Computed mean nearest-neighbour distance, work function and density of states near the Fermi level for films that contain tantalum

The table lists mean nearest-neighbour distance, work function and density of states near the Fermi level for 10 films that contain tantalum, calculated with PBE in the unnamed plane-wave code.

```
crystal           crystal structure                     film  mean nearest-neighbour distance (Å)  work function (eV)  DOS within 0.2 eV of the Fermi level (states/eV per atom)
Zr3Ta2C5(100)                  R-3m                    5.6 Å                                 2.08                4.67                                                        0.9
Ta6CN5(010)                    Amm2                    9.1 Å                                 2.04                4.61                                                        0.5
Ta2NbSi2Ge4(001)               C222                   20.0 Å                                 2.63                4.36                                                        0.6
Ta3V2MoC6(11-20)                  –   9 Å, Mo at the surface                                 2.11                4.34                                                        0.5
Ta4Mo2SiC5(100)                   –  10 Å, Mo at the surface                                 2.14                4.33                                                        0.4
TaCo2(10-10)               P6_3/mmc                    4.1 Å                                 2.42                4.12                                                        1.2
ZrTa3C4(010)                 P2_1/m                    6.4 Å                                 2.12                3.95                                                        0.5
HfTaNb2N4(11-20)               P3m1                    6.0 Å                                 2.08                3.92                                                        0.6
TaVC2(110)                   P4/mmm                   10.9 Å                                 2.10                3.86                                                        0.5
Ta6C2N(11-20)                  P312                    5.4 Å                                 2.09                3.76                                                        0.8
```

Work function is largest for Zr3Ta2C5(100), at 4.67 eV, and smallest for Ta6C2N(11-20), at 3.76 eV. Mean nearest-neighbour distance and work function show no clear relation in this table.